The table lists 13 point defects in crystals that contain platinum with their maximum shift of a host atom, density of states near the Fermi level and outward shift of the neighbours, calculated with PBEsol in VASP 6.6.1.

| crystal | crystal structure | defect | max. shift of a host atom (Å) | DOS within 0.4 eV of the Fermi level (states/eV per atom) | mean outward shift of neighbours (Å) |
|---|---|---|---|---|---|
| Pd5PtSi3 | Amm2 | Si-on-Pd antisite (site 2 of 3), cell of 27 atoms | 0.238 | 0.24 | 0.132 |
| AlPt5P | P4/mmm | Pt-on-Al antisite, cell of 28 atoms | 0.075 | 0.42 | 0.024 |
| Al6Pt3Ir | P3m1 | Pt vacancy (site 2 of 3), cell of 29 atoms | 0.128 | 0.27 | 0.007 |
| PtMo | WC type | Pt-on-Mo antisite, −1% biaxial strain in the (0001) plane, cell of 36 atoms | 0.036 | 0.80 | 0.006 |
| PdPtSi2 | P2_1/m | Si vacancy (site 1 of 2), cell of 31 atoms | 0.150 | 0.23 | -0.009 |
| LaInPt4 | F-43m | In-on-Pt antisite, cell of 24 atoms | 0.164 | 0.48 | -0.009 |
| Al3Pt2 | P-3m1 | Pt-on-Al antisite (11-fold site), cell of 45 atoms | 0.233 | 0.24 | -0.011 |
| Ag3Pt | Cu3Au type | Pt-on-Ag antisite, cell of 32 atoms | 0.039 | 0.37 | -0.015 |
| LiMgPt4 | P-6 | Pt-on-Mg antisite, cell of 36 atoms | 0.105 | 0.63 | -0.020 |
| CaScPt4 | F-43m | Sc-on-Ca antisite, cell of 24 atoms | 0.289 | 0.67 | -0.026 |
| PdPtSi | Amm2 | Si vacancy (next to 5 Pd and 4 Pt), cell of 35 atoms | 0.377 | 0.32 | -0.049 |
| PtIrSi2 | P2_1/m | Ir vacancy, cell of 31 atoms | 0.151 | 0.18 | -0.054 |
| YInPt | P-62m | Pt vacancy (next to 6 In and 3 Y), cell of 26 atoms | 0.317 | 0.56 | -0.080 |

No clear relation between the maximum shift of a host atom and the density of states near the Fermi level is seen in this table. The 4 crystals that contain silicon have a mean density of states near the Fermi level of 0.24 states/eV per atom, the others one of 0.49 states/eV per atom. The highest density of states near the Fermi level in the table is found for the Pt-on-Mo antisite in PtMo (0.80 states/eV per atom), the lowest for the Ir vacancy in PtIrSi2 (0.18 states/eV per atom).